**Computed density of states near the Fermi level and work function across films with (0001) faces**

All values below come from r2SCAN calculations in VASP and give the density of states near the Fermi level and work function of 6 films with (0001) faces. These calculations use structures relaxed earlier with PBE.

| crystal | crystal structure | film | DOS within 0.2 eV of the Fermi level (states/eV per atom) | work function (eV) |
|---|---|---|---|---|
| Al3Pd2(0001) | P-3m1 | 5.2 Å | 0.3 | 4.61 |
| TaGe2(0001) | P6_222 | 13.6 Å | 0.6 | 4.45 |
| Ag(0001) | R-3m | 14.6 Å | 0.3 | 4.38 |
| Zr(0001) | hcp | 7.8 Å | 1.7 | 4.26 |
| Lu(0001) | hcp | 16.4 Å | 2.1 | 3.47 |
| Ti2O3(0001) | R-3c | 7.0 Å | 1.3 | 3.33 |

Of all entries, Al3Pd2(0001) has the largest work function, 4.61 eV, and Ti2O3(0001) the smallest, 3.33 eV. A larger work function mostly comes with a lower density of states near the Fermi level. Not every pair follows the rule. The work function of TaGe2(0001) is larger than that of Ag(0001), 4.45 eV against 4.38 eV, yet its density of states near the Fermi level, 0.6 states/eV per atom, is higher than that of Ag(0001), 0.3 states/eV per atom.